For 7 crystals of space group I4/mcm that contain silicon we ran PBEsol calculations in the unnamed code. The table shows the resulting lattice parameters a. The mean atomic mass does not come out of the calculations but follows from the chemical formula.

```
crystal	mean atomic mass (u)	a (Å)
Ta2Si	129.99	6.135
Hf2Si	128.35	6.511
Ta5Si3	123.63	6.504
Mo5Si3	70.50	9.604
Zr2Si	70.18	6.554
Nb5Si3	68.60	6.549
V5Si3	42.37	9.309
```

If you compare pairs of crystals, the one with the higher mean atomic mass mostly has the smaller lattice parameter a. Not every pair follows this. For Mo5Si3 the mean atomic mass is 70.50 u and the lattice parameter a is 9.604 Å. For Nb5Si3 they are 68.60 u and 6.549 Å. So the higher mean atomic mass here comes with the larger lattice parameter a. Among these crystals, Mo5Si3 has the largest lattice parameter a (9.604 Å) and Ta2Si the smallest (6.135 Å). Mo5Si3 and Zr2Si have nearly the same mean atomic mass (70.50 u and 70.18 u), but their lattice parameter a differs clearly: 9.604 Å against 6.554 Å.